## Calculated density, formation energy and band gap of crystals that contain chromium

Here we collect 10 crystals that contain chromium together with their density, formation energy and band gap. Every value was calculated with r2SCAN+rVV10, using the unnamed code.

| crystal | structure | density (g/cm³) | formation energy (eV/atom) | band gap (eV) |
|---|---|---|---|---|
| Cr3Fe3Ir2 | P-6m2 | 12.8 | 0.2510 | 0.00 |
| Cr2N | P-31m | 6.9 | -0.3078 | 0.00 |
| Cr3RuCN3 | P3m1 | 7.6 | -0.2133 | 0.00 |
| CrB4 | Immm | 4.3 | -0.2736 | 0.00 |
| VCrP2Se8 | C2 | 4.6 | -0.4444 | 0.16 |
| CrMoS4 | P-6m2 | 4.5 | -0.8957 | 0.22 |
| TiTa2CrO8 | Imm2 | 7.4 | -3.0440 | 0.24 |
| CrCu2S4 | P-42m | 3.7 | -0.4926 | 0.38 |
| CrMoO6 | Pm | 3.6 | -1.8291 | 2.25 |
| CaCrO4 | I4_1/amd | 3.2 | -2.5644 | 2.57 |

If we compare two crystals, the one with the higher density will in most cases have the smaller band gap. TiTa2CrO8 and CrB4 go against this. Although TiTa2CrO8 has the higher density of the two (7.4 g/cm³ and 4.3 g/cm³), its band gap of 0.24 eV is larger than the 0.00 eV of CrB4. The density ranges from 3.2 g/cm³ for CaCrO4 up to 12.8 g/cm³ for Cr3Fe3Ir2.

Keep in mind that such calculations cannot show whether every one of these crystals can be made, and some are known only on paper.